Calculated minimum direct gap and refractive index at 589 nm of crystals that contain calcium

The table below lists the minimum direct gap and refractive index at 589 nm of 7 crystals that contain calcium. All values were calculated with PBEsol in GPAW 26.7.0.

| crystal | minimum direct gap (eV) | refractive index at 589 nm |
|---|---|---|
| CaAg2S2 (P-3m1) | 0.8 | 2.988 |
| CaNbVO6 (Cm) | 2.6 | 2.460 |
| CaHF (half-Heusler) | 5.0 | 1.777 |
| CaWSe4 (I4_1/a) | 0.4 | 3.171 |
| CaMg2PN (P4/mmm) | 0.3 | 3.582 |
| CaF2 (fluorite) | 7.5 | 1.537 |
| CaTiO3 (cubic perovskite) | 2.3 | 2.689 |

Arranging the crystals by refractive index at 589 nm gave the same sequence as arranging them by minimum direct gap, read backwards, with no crystal out of place.